For 15 crystals of the CdI2 type, the Fermi velocities were calculated with LDA. The calculations were performed with GPAW 26.7.0, and the results are collected in the table. All calculations were performed on structures previously relaxed with PBE+D3(BJ). The mean atomic mass is not a calculated quantity. It follows directly from the chemical formula.

```
crystal	mean atomic mass (u)	mean Fermi velocity (×10⁵ m/s)
NiTe2	104.63	6.304
PtTe2	150.09	6.070
IrTe2	149.14	5.877
TaSe2	112.96	5.613
SiTe2	94.43	5.546
TaTe2	145.38	5.355
HfTe2	144.56	5.193
NbSe2	83.62	5.091
NbTe2	116.04	4.484
TiSe2	68.60	4.254
TiS2	37.33	3.607
VS2	38.35	3.383
VSe2	69.63	3.096
VTe2	102.05	2.813
NbO2	41.63	2.384
```

The highest Fermi velocity in the table is found for NiTe2, at 6.304 ×10⁵ m/s, and the lowest for NbO2, at 2.384 ×10⁵ m/s. Where the mean atomic mass is higher, the Fermi velocity is mostly higher too. This trend is not followed by TaTe2 and NiTe2. For TaTe2, the mean atomic mass is 145.38 u and the Fermi velocity is 5.355 ×10⁵ m/s, while for NiTe2 they are 104.63 u and 6.304 ×10⁵ m/s. Thus the mean atomic mass of TaTe2 is higher, but its Fermi velocity is lower. An additional case in which the trend is not obeyed is given by NbTe2 and SiTe2. Of the two, the higher mean atomic mass is found for NbTe2, at 116.04 u versus 94.43 u, while the Fermi velocity of NbTe2 is lower, at 4.484 ×10⁵ m/s versus 5.546 ×10⁵ m/s. Among the crystals in the table, 3 contain vanadium. Their mean Fermi velocity is 3.097 ×10⁵ m/s, while that of the others is 4.982 ×10⁵ m/s.